A table of electron affinity and band gap for films that contain sulfur

The table below lists electron affinity and band gap for 20 films that contain sulfur. All values were calculated with HSE03 in VASP 6.6.1. All structures had been relaxed with PBEsol before these calculations.

```
crystal	crystal structure	film	electron affinity (eV)	band gap (eV)
TiSnS4(110)	Imma	10.0 Å	5.154	1.488
Mg2SeS(11-20)	R-3m	9.4 Å	3.538	1.762
ThS2(001)	Pnma	8.6 Å	3.485	3.670
MgHg2SeS2(100)	I-4m2	4.2 Å	3.827	2.160
NaCrS2(11-20)	P-3m1	7.0 Å	3.868	1.238
CdHgSeS(11-20)	R3m	4.2 Å	3.809	2.211
Mg4CdS5(100)	I-4m2	6.0 Å	3.090	3.425
Na2SO4(010)	Fddd	9.8 Å	1.856	5.864
Zn5TeSe2S2(100)	Imm2	8.0 Å	3.324	2.305
Zn2TeS(11-20)	P3m1	8.1 Å	3.115	2.762
TiS2(110)	I-42d	5.7 Å	5.213	1.648
Zn3BeSeS3(11-20)	P3m1	5.6 Å	3.123	3.459
LiAlS2(11-20)	P3m1	9.4 Å	3.485	3.069
Be3CdSeS3(11-20)	R3m	5.4 Å	3.799	2.499
Pb3SeS2(10-10)	P-3m1	3.7 Å	3.425	1.157
CdPbSeS(11-20)	R3m	6.1 Å	2.965	2.565
Pb2TeS(110)	P4/mmm	9.4 Å	3.890	0.512
In2CS(11-20)	P3m1	3.8 Å	3.780	1.629
CdZnS2(11-20)	P3m1	7.9 Å	3.576	3.091
SnS(010)	Pnma	4.0 Å	3.776	1.678
```

Crystals with a larger electron affinity tend to have a smaller band gap. The trend does not hold for CdHgSeS(11-20) and Pb3SeS2(10-10). Although CdHgSeS(11-20) has the larger electron affinity (3.809 eV versus 3.425 eV), its band gap of 2.211 eV is larger than the 1.157 eV of Pb3SeS2(10-10).

The electron affinity hardly separates ThS2(001) (3.485 eV) from Pb3SeS2(10-10) (3.425 eV), whereas the band gap does (3.670 eV versus 1.157 eV). Among these crystals, TiS2(110) has the largest electron affinity (5.213 eV) and Na2SO4(010) the smallest (1.856 eV).